# Crystals of space group I-4m2 that contain nitrogen and their volume per atom and formation energy

We calculated the volume per atom and formation energy of 15 crystals of space group I-4m2 that contain nitrogen with PET-OMAD-S, using UPET, and collected the results in the table.

\begin{tabular}{lrr}
\hline
crystal & volume per atom (Å³) & formation energy (eV/atom) \\
\hline
TiNbCN & 10.3 & -1.228 \\
YSc2Ga2N5 & 13.6 & -1.189 \\
TaNbCN & 10.7 & -0.915 \\
AlGa4N5 & 11.2 & -0.779 \\
Al2GaP2N & 16.3 & -0.605 \\
YAlIn2N4 & 12.1 & -0.583 \\
Ga5SbN4 & 14.3 & -0.333 \\
AlIn6N7 & 14.7 & -0.190 \\
Ga3BiN2 & 16.8 & -0.158 \\
Ga3SbN2 & 16.2 & -0.151 \\
RuMoN & 11.5 & -0.056 \\
K3NaCu4Mo4N8 & 15.8 & -0.026 \\
Cd4SbBr2N & 23.2 & -0.010 \\
Cu2IN & 19.3 & 0.300 \\
Au4NCl & 17.7 & 0.572 \\
\hline
\end{tabular}

The largest volume per atom in the table belongs to Cd4SbBr2N (23.2 Å³), the smallest to TiNbCN (10.3 Å³). Where the volume per atom is larger, the formation energy is usually higher too.

RuMoN and Al2GaP2N break the rule: Al2GaP2N has a larger volume per atom (16.3 Å³ against 11.5 Å³) and still a lower formation energy (-0.605 eV/atom against -0.056 eV/atom). Mean volume per atom: 17.9 Å³ for the 3 crystals that contain antimony, 14.2 Å³ for all others.